**Results for films with (100) faces that contain arsenic: mean nearest-neighbour distance and ionisation energy**

This table collects the mean nearest-neighbour distance and ionisation energy of 8 films with (100) faces that contain arsenic. The values come from r2SCAN calculations carried out in VASP 6.6.1.

```
crystal           crystal structure    film  mean nearest-neighbour distance (Å)  ionisation energy (eV)
In3SbAsP(100)                  Imm2  10.9 Å                                2.627                     4.9
GaAlAs2(100)                 Pmn2_1   4.0 Å                                2.386                     5.7
B3Sb2As(100)                   Imm2   3.6 Å                                2.056                     5.2
Al2GaSbAs2(100)               I-4m2   6.3 Å                                2.491                     5.1
AlGa2SbAs2(100)               I-4m2   4.1 Å                                2.431                     5.1
GaIn4As5(100)                   I-4   9.5 Å                                2.615                     4.8
Ga3In2SbAs4(100)              I-4m2   8.4 Å                                2.520                     4.7
In3Sb2As(100)                 I-4m2   6.8 Å                                2.745                     4.8
```

No crystal in the table exceeds the mean nearest-neighbour distance of In3Sb2As(100), which is 2.745 Å. None falls below that of B3Sb2As(100), which is 2.056 Å. A larger mean nearest-neighbour distance generally goes with a lower ionisation energy. The trend does not hold for In3SbAsP(100) against Ga3In2SbAs4(100). Although In3SbAsP(100) has a larger mean nearest-neighbour distance, 2.627 Å compared with 2.520 Å, its ionisation energy of 4.9 eV is higher than the 4.7 eV of Ga3In2SbAs4(100).